Listed below are 12 crystals of three elements with their electronic permittivity, formation energy, birefringence and minimum optical phonon frequency. All values were calculated with r2SCAN in the unnamed code.

```
crystal         structure  electronic relative permittivity  formation energy (eV/atom)  birefringence, extraordinary less ordinary index  min. optical phonon at Γ (cm⁻¹)
Li2SiF6              P321                             1.929                     −3.3843                                             −0.01                             94.3
Li2GeF6              P321                             2.039                     −2.9649                                             −0.01                             81.2
Li2SnF6              P321                             2.103                     −2.9613                                             −0.02                             63.6
Li2PbF6              P321                             2.364                     −2.5967                                             −0.04                             45.7
RbReO4             I4_1/a                             2.567                     −2.0515                                              0.03                             45.0
LuAlO3               R-3c                             3.932                     −3.5603                                             −0.04                            −73.4
ScAlO3               R-3c                             4.224                     −3.4834                                             −0.09                           −202.5
MgZnS2                R3m                             4.542                     −1.3167                                             −0.04                             58.7
SiPbO3   cubic perovskite                             5.436                     −1.9614                                              0.00                            121.7
BaTiO3               P4mm                             5.460                     −3.4104                                             −0.15                           −127.7
SrTiO3             I4/mcm                             5.648                     −3.4589                                              0.00                            −86.0
B4AsP3                R3m                             8.889                     −0.3751                                              0.01                            143.7
```

The highest minimum optical phonon frequency in the table is found for B4AsP3 (143.7 cm⁻¹), and the lowest for ScAlO3 (−202.5 cm⁻¹). A tendency can be seen for the minimum optical phonon frequency to be higher where the formation energy is higher. Against this tendency, RbReO4 has a higher formation energy than Li2SiF6 (−2.0515 eV/atom against −3.3843 eV/atom) and still a lower minimum optical phonon frequency (45.0 cm⁻¹ against 94.3 cm⁻¹). When one element is exchanged for heavier members of the same group, as in Li2SiF6 94.3 cm⁻¹, Li2GeF6 81.2 cm⁻¹, Li2SnF6 63.6 cm⁻¹, Li2PbF6 45.7 cm⁻¹, the minimum optical phonon frequency falls at each step. In the phonon table, imaginary frequencies have been written as negative values. When one of these is found, the structure cannot be regarded as stable in its present form.